Crystals of four elements: formation energy, mean nearest-neighbour distance and maximum zone-centre phonon frequency without LO shift

Below are calculated values of the formation energy, mean nearest-neighbour distance and maximum zone-centre phonon frequency without LO shift for 15 crystals of four elements. The method throughout was MACE-MPA-0, run in MACE. The mean atomic mass given in the table is simply taken from the formula of each crystal.

```json
[
  {"crystal": "La2AlBiO6", "structure": "P-6m2", "formation energy (eV/atom)": -2.839, "mean nearest-neighbour distance (Å)": 2.1584, "max. phonon at Γ, no LO shift (cm⁻¹)": 859, "mean atomic mass (u)": 61},
  {"crystal": "ZrTi2SnO8", "structure": "P-4m2", "formation energy (eV/atom)": -2.769, "mean nearest-neighbour distance (Å)": 1.9799, "max. phonon at Γ, no LO shift (cm⁻¹)": 681, "mean atomic mass (u)": 36},
  {"crystal": "CaNbAsO6", "structure": "P312", "formation energy (eV/atom)": -2.376, "mean nearest-neighbour distance (Å)": 1.9461, "max. phonon at Γ, no LO shift (cm⁻¹)": 703, "mean atomic mass (u)": 34},
  {"crystal": "SrCaSn2O6", "structure": "I-42m", "formation energy (eV/atom)": -2.358, "mean nearest-neighbour distance (Å)": 2.1664, "max. phonon at Γ, no LO shift (cm⁻¹)": 726, "mean atomic mass (u)": 46},
  {"crystal": "NaLaGe2O6", "structure": "I-42m", "formation energy (eV/atom)": -2.248, "mean nearest-neighbour distance (Å)": 2.0352, "max. phonon at Γ, no LO shift (cm⁻¹)": 724, "mean atomic mass (u)": 40},
  {"crystal": "SrNb2Sn3O9", "structure": "P-3m1", "formation energy (eV/atom)": -2.130, "mean nearest-neighbour distance (Å)": 2.1209, "max. phonon at Γ, no LO shift (cm⁻¹)": 846, "mean atomic mass (u)": 52},
  {"crystal": "Ba2Sc3Au3O8", "structure": "R32", "formation energy (eV/atom)": -1.966, "mean nearest-neighbour distance (Å)": 2.1470, "max. phonon at Γ, no LO shift (cm⁻¹)": 603, "mean atomic mass (u)": 71},
  {"crystal": "Zr2Ge2TeO", "structure": "P4mm", "formation energy (eV/atom)": -1.031, "mean nearest-neighbour distance (Å)": 2.6322, "max. phonon at Γ, no LO shift (cm⁻¹)": 296, "mean atomic mass (u)": 79},
  {"crystal": "Sb4TeSeO4", "structure": "C2/m", "formation energy (eV/atom)": -0.926, "mean nearest-neighbour distance (Å)": 2.3601, "max. phonon at Γ, no LO shift (cm⁻¹)": 423, "mean atomic mass (u)": 76},
  {"crystal": "ZrNbSiGe", "structure": "Pmmm", "formation energy (eV/atom)": -0.405, "mean nearest-neighbour distance (Å)": 2.6818, "max. phonon at Γ, no LO shift (cm⁻¹)": 269, "mean atomic mass (u)": 71},
  {"crystal": "MgGeAsN", "structure": "P3m1", "formation energy (eV/atom)": -0.404, "mean nearest-neighbour distance (Å)": 2.0710, "max. phonon at Γ, no LO shift (cm⁻¹)": 639, "mean atomic mass (u)": 46},
  {"crystal": "TaAl8CuRh2", "structure": "Cmmm", "formation energy (eV/atom)": -0.314, "mean nearest-neighbour distance (Å)": 2.5694, "max. phonon at Γ, no LO shift (cm⁻¹)": 368, "mean atomic mass (u)": 56},
  {"crystal": "ZrPdSi2Ge2", "structure": "C2", "formation energy (eV/atom)": -0.219, "mean nearest-neighbour distance (Å)": 2.6665, "max. phonon at Γ, no LO shift (cm⁻¹)": 241, "mean atomic mass (u)": 67},
  {"crystal": "BaMnPbBi", "structure": "Imm2", "formation energy (eV/atom)": -0.201, "mean nearest-neighbour distance (Å)": 3.1607, "max. phonon at Γ, no LO shift (cm⁻¹)": 139, "mean atomic mass (u)": 152},
  {"crystal": "Ga2Fe3Co3Ir2", "structure": "P4mm", "formation energy (eV/atom)": -0.153, "mean nearest-neighbour distance (Å)": 2.5131, "max. phonon at Γ, no LO shift (cm⁻¹)": 254, "mean atomic mass (u)": 87}
]
```

Formation energy and maximum zone-centre phonon frequency without LO shift broadly run against each other here: a higher formation energy usually comes with a lower maximum zone-centre phonon frequency without LO shift. It does not hold for SrNb2Sn3O9 against ZrTi2SnO8: formation energy -2.130 eV/atom against -2.769 eV/atom, but maximum zone-centre phonon frequency without LO shift 846 cm⁻¹ against 681 cm⁻¹, so the maximum zone-centre phonon frequency without LO shift of SrNb2Sn3O9 is higher. A further case: MgGeAsN has a higher formation energy than Zr2Ge2TeO (-0.404 eV/atom as opposed to -1.031 eV/atom), and yet the maximum zone-centre phonon frequency without LO shift of MgGeAsN, 639 cm⁻¹, is higher than that of Zr2Ge2TeO, 296 cm⁻¹.